This table lists the band gaps of 16 crystals that contain iodine. The values were calculated with HSE06 in the unnamed plane-wave code. The structures used here come from an earlier relaxation with PBEsol. The mean atomic mass depends only on the chemical formula. It is therefore not a calculated property.

\begin{tabular}{lrr}
\hline
crystal & band gap (eV) & mean atomic mass (u) \\
\hline
K4PI (R-3m) & 0.53 & 52.38 \\
LaSc2S4I (P4/mmm) & 1.52 & 60.50 \\
BaPIO2 (Cmcm) & 2.95 & 65.44 \\
LiCuIBr (P3m1) & 3.29 & 69.32 \\
CaTiAsI (Pmm2) & 0.00 & 72.44 \\
BaInIO2 (Cmcm) & 3.80 & 82.21 \\
Cs3Rb3IBr2Cl3 (Cmm2) & 5.41 & 87.35 \\
PrBi2IO4 (P4/mmm) & 0.00 & 93.72 \\
La2I2NCl (P-4m2) & 1.82 & 96.85 \\
BaBiIO2 (Cmcm) & 3.95 & 101.04 \\
RbGeI3 (cubic perovskite) & 0.49 & 107.76 \\
Cs2LiSbI6 (Fm-3m) & 2.23 & 115.59 \\
Cs2Pb2I3Cl3 (Pmmm) & 1.94 & 116.73 \\
CsGeI3 (cubic perovskite) & 0.57 & 117.25 \\
Cs2PdI6 (Fm-3m) & 0.49 & 125.96 \\
AgAuI2 (P3m1) & 1.30 & 139.66 \\
\hline
\end{tabular}

A mean band gap of 3.57 eV is found for the 3 crystals that contain barium. The remaining crystals give a mean of 1.51 eV. Knowing the band gap of a crystal in this table does not help much to guess its mean atomic mass.